# Table of mean nearest-neighbour distance and band gap for crystals that contain lithium

What follows are calculated mean nearest-neighbour distance and band gap for 6 crystals that contain lithium. I did the calculations in Quantum ESPRESSO 7.5 at the RPBE level. The column with the mean atomic mass is taken from the formula, not from the calculations.

| crystal | mean atomic mass (u) | mean nearest-neighbour distance (Å) | band gap (eV) |
|---|---|---|---|
| Li2AgSn (Heusler) | 60.1 | 2.871 | 0.0 |
| Li2TaSbO6 (P4/m) | 41.3 | 2.072 | 1.6 |
| Li2TaNbO6 (P4/m) | 38.4 | 2.074 | 2.1 |
| LiAlSe2 (I-42d) | 48.0 | 2.479 | 3.0 |
| LiTaO3 (R3c) | 47.2 | 1.965 | 3.8 |
| Li2IBr (P4/mmm) | 55.2 | 2.938 | 4.4 |

Li2IBr comes out on top in band gap at 4.4 eV, while Li2AgSn sits at the bottom with 0.0 eV. Band gap and mean nearest-neighbour distance don't seem to be connected here in any obvious way.